# Computed density and mean nearest-neighbour distance of crystals with the zinc-blende structure

For 18 crystals with the zinc-blende structure I calculated the density and mean nearest-neighbour distance with MACE-MPA-0, running the calculations in MACE 0.3.16. The results are in the table that follows. The mean atomic mass is given by the formula and does not depend on the calculations.

```
crystal  density (g/cm³)  mean atomic mass (u)  mean nearest-neighbour distance (Å)
SiC                  3.2                 20.05                                 1.90
LiO                  1.7                 11.47                                 1.92
ZnO                  5.4                 40.69                                 2.01
NbN                  6.8                 53.46                                 2.04
TiC                  3.8                 29.94                                 2.04
TaC                 11.6                 96.48                                 2.08
ZnS                  4.0                 48.72                                 2.36
ZnSe                 5.0                 72.18                                 2.49
TiGe                 3.9                 60.25                                 2.56
ScAs                 3.4                 59.94                                 2.66
ZnTe                 5.4                 96.49                                 2.69
TlAs                 7.5                139.65                                 2.72
HgSe                 7.5                139.78                                 2.72
AgBr                 4.9                 93.89                                 2.74
AgTe                 6.0                117.73                                 2.76
BiP                  5.9                119.98                                 2.81
MgTe                 3.7                 75.95                                 2.81
InSb                 5.4                118.29                                 2.86
```

On the whole, the mean atomic mass is higher where the mean nearest-neighbour distance is larger, though not in every case. The tendency does not hold for ScAs and TaC. The mean nearest-neighbour distance of ScAs is 2.66 Å and that of TaC is 2.08 Å, but the mean atomic mass of ScAs, 59.94 u, is lower than the 96.48 u of TaC.

A further exception is MgTe. Its mean nearest-neighbour distance is larger than that of TlAs (2.81 Å against 2.72 Å), yet its mean atomic mass is lower (75.95 u against 139.65 u). For ZnO 2.01 Å, ZnS 2.36 Å, ZnSe 2.49 Å, ZnTe 2.69 Å, where one element is replaced by the next heavier member of its group, the mean nearest-neighbour distance goes up every time. The largest mean nearest-neighbour distance in the table belongs to InSb, at 2.86 Å, and the smallest to SiC, at 1.90 Å.